### Computed density of states near the Fermi level, density, volume per atom and formation energy of crystals of space group I4/mmm

We calculated the density of states near the Fermi level, density, volume per atom and formation energy of 13 crystals of space group I4/mmm with LDA. The calculations were run in VASP, and the results are collected in the table below.

```
crystal   DOS within 0.2 eV of the Fermi level (states/eV per atom)  density (g/cm³)  volume per atom (Å³)  formation energy (eV/atom)
TaCo2W2                                                         1.1            16.32                 13.57                       0.043
TaGe3                                                           0.7             9.96                 16.62                       0.190
W2Ge3                                                           0.5            13.19                 14.74                       0.131
KZn2Al2                                                         0.5             3.61                 20.61                       0.100
SiGe2                                                           0.5             5.64                 17.01                       0.377
Ag2BC2                                                          0.3             7.07                 11.77                       1.242
NbGe2                                                           0.3             8.41                 15.68                      -0.364
Ti3WC4                                                          0.3             7.99                  9.76                      -0.772
LiAg3                                                           0.3             8.95                 15.34                      -0.153
LiAu8                                                           0.3            18.07                 16.16                      -0.168
Zn2AlCu5                                                        0.3             8.39                 11.77                      -0.151
Ga2SeO2                                                         0.2             6.45                 12.89                      -1.184
Zn5Te2S3                                                        0.1             6.01                 18.73                      -0.391
```

No clear connection between the volume per atom and the density can be seen in these data. Mean atomic mass divided by volume per atom gives the density. With u and Å³ as units, the factor 1.6605 turns this into g/cm³. Of the crystals listed, KZn2Al2 has the largest volume per atom, at 20.61 Å³, and Ti3WC4 has the smallest volume per atom, at 9.76 Å³. Averaged over the 3 crystals that contain tungsten, the volume per atom is 12.69 Å³, compared with 15.66 Å³ for the rest.